We calculated the density, Young's modulus and volume per atom of 9 crystals of three elements with PET-OMat-S, running the calculations in UPET. The table gathers the results.

```
crystal,density (g/cm³),Young's modulus (GPa),volume per atom (Å³)
Mn4BC (Pbcm),7.7,276.3,8.7
TiMo2N3 (P6_3/mmc),7.8,480.5,10.0
Zr2Ti3N5 (Immm),6.2,355.1,10.7
Hf3WO8 (Amm2),10.6,256.2,11.0
TaNb2C3 (P-3m1),9.8,417.5,11.4
Fe9CoPt2 (P4/mmm),10.5,163.2,12.6
HfMoC (P3m1),11.2,218.1,14.2
Si4Ge3Sn (Fmm2),4.0,110.0,23.2
SrSbH (R3m),4.3,36.3,26.8
```

The highest Young's modulus belongs to TiMo2N3 (480.5 GPa), the lowest to SrSbH (36.3 GPa). Sort the rows by Young's modulus and the volume per atom mostly drops as you go, so a higher Young's modulus usually means a smaller volume per atom. TaNb2C3 and Mn4BC run against this tendency. TaNb2C3 has the higher Young's modulus of the two (417.5 GPa and 276.3 GPa), while its volume per atom is larger (11.4 Å³ and 8.7 Å³).